Point defects in crystals that contain sodium: calculated maximum gap near the Fermi level and maximum atomic spin moment

Calculated values only: maximum gap near the Fermi level and maximum atomic spin moment of 13 point defects in crystals that contain sodium, obtained with GPAW at the PBEsol level.

```
crystal   crystal structure                                             defect  max. gap near the Fermi level (eV)  max. spin moment of an atom (μB)
NaF               rock salt                       Na vacancy, cell of 31 atoms                                6.31                              0.07
Na2S                   Pnma         Na vacancy (4-fold site), cell of 23 atoms                                2.22                              0.10
NaBH4              P4_2/nmc                        H vacancy, cell of 23 atoms                                2.62                              0.13
Na6ICl5                Cmmm         Na vacancy (site 1 of 4), cell of 23 atoms                                4.38                              0.16
NaS                P6_3/mmc   S-on-Na antisite (site 2 of 2), cell of 32 atoms                                0.73                              0.17
NaInS2                 R-3m                         As-doped, cell of 28 atoms                                1.29                              0.17
Na2Zn2S3             P2_1/c                         Pb-doped, cell of 28 atoms                                1.87                              0.18
NaI               rock salt                   I interstitial, cell of 33 atoms                                2.03                              0.22
Na2NiO2                Immm  14.3% Al, −0.5% biaxial strain in the (100) plane                                0.54                              0.33
NaRhO2                 R-3m                                           14.3% Ni                                1.08                              1.32
NaCrS2                 R-3m                       Cr vacancy, cell of 27 atoms                                0.54                              2.45
NaMnO2                  P-1                       Mn vacancy, cell of 31 atoms                                0.47                              3.38
Na2MnCl4               Pbam                  Cu interstitial, cell of 29 atoms                                1.46                              4.20
```

In general, the maximum atomic spin moment falls as the maximum gap near the Fermi level rises, with a few departures. Not every pair fits. The Cu interstitial in Na2MnCl4 has 1.46 eV for the maximum gap near the Fermi level and Na2NiO2 with 14.3% Al has 0.54 eV, but the maximum atomic spin moment of the Cu interstitial in Na2MnCl4 (4.20 μB) is larger than that of Na2NiO2 with 14.3% Al (0.33 μB). Of all entries, the Cu interstitial in Na2MnCl4 has the largest maximum atomic spin moment (4.20 μB) and the Na vacancy in NaF the smallest (0.07 μB).